**Table of calculated surface energy, mean nearest-neighbour distance, density of states near the Fermi level and band gap: films with (100) faces that contain selenium**

For 10 films with (100) faces that contain selenium, the surface energy, mean nearest-neighbour distance, density of states near the Fermi level and band gap were calculated with PBEsol, using the unnamed code. The results are given in the table below.

| crystal | crystal structure | film | surface energy (J/m²) | mean nearest-neighbour distance (Å) | DOS within 0.2 eV of the Fermi level (states/eV per atom) | band gap (eV) |
|---|---|---|---|---|---|---|
| PdSe2(100) | Pa-3 | 12.6 Å | 0.35 | 2.46 | 0.458 | 0.0 |
| Cu3SbSe4(100) | I-42m | 5.6 Å | 0.54 | 2.39 | 0.466 | 0.0 |
| Cu2GeSe2S(100) | Imm2 | 11.7 Å | 0.41 | 2.28 | 0.433 | 0.0 |
| InAgSe2(100) | P4/nmm | 3.9 Å | 0.17 | 2.54 | 0.216 | 0.0 |
| Co2W2SeC(100) | Pmn2_1 | 7.6 Å | 1.56 | 2.09 | 0.846 | 0.0 |
| NbPSe(100) | Immm | 6.9 Å | 1.44 | 2.44 | 0.606 | 0.0 |
| TlCu2Se2(100) | I4/mmm | 3.8 Å | 0.36 | 2.45 | 0.318 | 0.0 |
| Sr2Fe2Se2OF2(100) | I4/mmm | 8.0 Å | 0.72 | 2.29 | 0.526 | 0.0 |
| TaNbSe8(100) | P422 | 11.8 Å | 0.17 | 2.58 | 0.406 | 0.0 |
| Ba2CoAg2Se2O2(100) | I4/mmm | 6.0 Å | 0.83 | 2.37 | 0.341 | 0.0 |

The surface energy and the mean nearest-neighbour distance mostly move in opposite directions. A crystal with a higher surface energy usually has a smaller mean nearest-neighbour distance. Comparing NbPSe(100) with Cu2GeSe2S(100) shows an exception. The surface energy of NbPSe(100) is higher (1.44 J/m² against 0.41 J/m²), while its mean nearest-neighbour distance is larger (2.44 Å against 2.28 Å).